Table of change in volume per atom and distance to the site's neighbours for aluminium-doped crystals

Calculations with PBEsol in the unnamed plane-wave code gave the change in volume per atom and distance to the site's neighbours of 15 aluminium-doped crystals, which are collected in this table.

| crystal | crystal structure | defect | change in volume (%) | mean distance to neighbours (Å) |
|---|---|---|---|---|
| ZnSnSb2 | I-42d | Al-doped, cell of 40 atoms | -1.46 | 2.6729 |
| Pb2TeSe | C2/m | Al-doped, cell of 36 atoms | -1.42 | 2.8114 |
| SrSnO3 | Pnma | Al-doped, cell of 40 atoms | -1.99 | 1.9511 |
| Si2Ge3C | P3m1 | Al-doped, cell of 54 atoms | 0.25 | 2.3632 |
| Ag | fcc | Al-doped, cell of 27 atoms | -0.20 | 2.8435 |
| WSi2 | I4/mmm | Al-doped, cell of 27 atoms | 0.90 | 2.6464 |
| Si4Ge5Sn | R3m | Al-doped, cell of 40 atoms | 0.35 | 2.4429 |
| MgZnSe2 | Cm | Al-doped, +0.8% biaxial strain in the (10-10) plane, cell of 32 atoms | 0.82 | 2.4619 |
| ThLaPt4Si4 | Cmmm | Al-doped, cell of 30 atoms | 0.48 | 2.5276 |
| PbO2 | Pnma | Al-doped, cell of 24 atoms | -2.39 | 2.1014 |
| Fe | bcc | Al-doped, cell of 32 atoms | 0.56 | 2.4621 |
| BaSn3S4 | Pm | Al-doped, cell of 32 atoms | -1.04 | 2.3083 |
| ZnBe6Ni | R-3m | Al-doped, cell of 32 atoms | 3.15 | 2.5119 |
| V2GaC | P6_3/mmc | Al-doped, cell of 32 atoms | 0.11 | 2.7938 |
| SnPb4TeSe4 | Cm | Al-doped, cell of 30 atoms | -2.45 | 2.6731 |

The change in volume per atom ranged from -2.45 % for Al-doped SnPb4TeSe4 to 3.15 % for Al-doped ZnBe6Ni. In this set of crystals, the change in volume per atom gave no clear indication of the distance to the site's neighbours. Of the crystals in the table, 3 contain lead. Their change in volume per atom averaged -2.09 %, whereas the others averaged 0.16 %.